The following table gathers calculated maximum gap near the Fermi level and distance to the site's neighbours for 9 point defects in crystals that contain zinc. The calculations were performed in VASP at the PBEsol level.

```
crystal,crystal structure,defect,max. gap near the Fermi level (eV),mean distance to neighbours (Å)
MgZnO2,P-6m2,"Cu-doped, cell of 32 atoms",0.44,2.0564
Mg2Zn4Te3S3,P3m1,"Cl-doped, cell of 36 atoms",0.44,2.6631
MgZn2O3,I-4m2,"Cu-doped, cell of 30 atoms",0.49,1.9790
ZnAg2GeS4,I-4,"In-doped, cell of 32 atoms",0.76,2.4478
ZnS,P6_3mc,12.5% P,0.93,2.3626
CdZnS2,P-4m2,"Au-doped, cell of 32 atoms",0.98,2.4479
Zn3SeS2,Cm,8.33% Sb,1.07,2.5450
MgZnSe2,P3m1,"Cd-doped, cell of 36 atoms",1.54,2.6377
HfZn2SnO6,R3,"Ga-doped, cell of 40 atoms",2.39,1.9381
```

Although the distance to the site's neighbours of Cl-doped Mg2Zn4Te3S3, 2.6631 Å, is close to that of Cd-doped MgZnSe2, 2.6377 Å, their maximum gaps near the Fermi level differ markedly, at 0.44 eV and 1.54 eV. One looks in vain here for a systematic link between the distance to the site's neighbours and the maximum gap near the Fermi level.